## Table: electron affinity and mean nearest-neighbour distance for films that contain gallium

For 8 films that contain gallium I calculated the electron affinity and mean nearest-neighbour distance with r2SCAN, using VASP, and the following table sets out the results.

```
crystal            crystal structure    film  electron affinity (eV)  mean nearest-neighbour distance (Å)
Al2GaInN4(010)                    Cm   6.5 Å                    3.75                               1.8717
AlGaInAs3(11-20)                P3m1   8.2 Å                    3.90                               2.4665
Al2GaIn2P5(11-20)                R3m   8.0 Å                    4.01                               2.3719
AgGaS2(110)                    I-42d   6.0 Å                    3.81                               2.2833
Al3GaInP5(11-20)                 R3m   3.9 Å                    3.62                               2.3048
GaHgSbTe(11-20)                  R3m  11.1 Å                    4.10                               2.6676
Ga3InAs2P2(010)                   Cm   8.0 Å                    3.94                               2.3853
Ga2In2SbAs3(010)                  Cm  10.6 Å                    4.10                               2.5328
```

The mean electron affinity is 3.82 eV for the 4 crystals that contain aluminium and 3.99 eV for all others. On the whole, crystals with a larger electron affinity also have a larger mean nearest-neighbour distance, though the rule is not strict. Not every pair fits. For Al2GaIn2P5(11-20) and AlGaInAs3(11-20) the electron affinity is 4.01 eV and 3.90 eV, the mean nearest-neighbour distance 2.3719 Å and 2.4665 Å, so Al2GaIn2P5(11-20) has the smaller mean nearest-neighbour distance in spite of its larger electron affinity.